## Electron–phonon coupling constant, basal-plane product of resistivity and mean free path and c-axis Drude plasma energy of crystals of space group I4/mmm that contain silver

This table holds 10 crystals of space group I4/mmm that contain silver. The electron–phonon coupling constant, basal-plane product of resistivity and mean free path and c-axis Drude plasma energy shown for each were calculated with PBEsol in the unnamed plane-wave code.

```
crystal   electron–phonon coupling λ  basal-plane product of resistivity and mean free path (×10⁻¹⁶ Ω m²)  c-axis Drude plasma energy (eV)
CuAg3                          0.143                                                                8.210                            9.076
CuAg2                          0.150                                                                8.234                            8.746
InAg3                          0.297                                                                8.808                            8.603
Cu2Ag                          0.150                                                                7.422                            8.493
AgAu3                          0.162                                                                9.329                            8.425
Ag3Pd                          0.090                                                               10.251                            7.638
CaAg2Ge2                       0.285                                                               17.817                            6.353
Ag3Sn                          0.360                                                               10.463                            6.227
AgPt2                          0.413                                                                5.572                            4.514
AgRu3                          0.839                                                                4.558                            4.125
```

A larger electron–phonon coupling constant tends to come with a lower c-axis Drude plasma energy here, although the pattern is not strict. Not every pair fits. The c-axis Drude plasma energy of InAg3 is higher than that of Ag3Pd (8.603 eV against 7.638 eV), although the electron–phonon coupling constant of InAg3 is larger (0.297 against 0.090). The largest electron–phonon coupling constant in the table belongs to AgRu3 (0.839), the smallest to Ag3Pd (0.090). Averaged over the 3 crystals that contain copper, the electron–phonon coupling constant is 0.148, against 0.349 for the rest.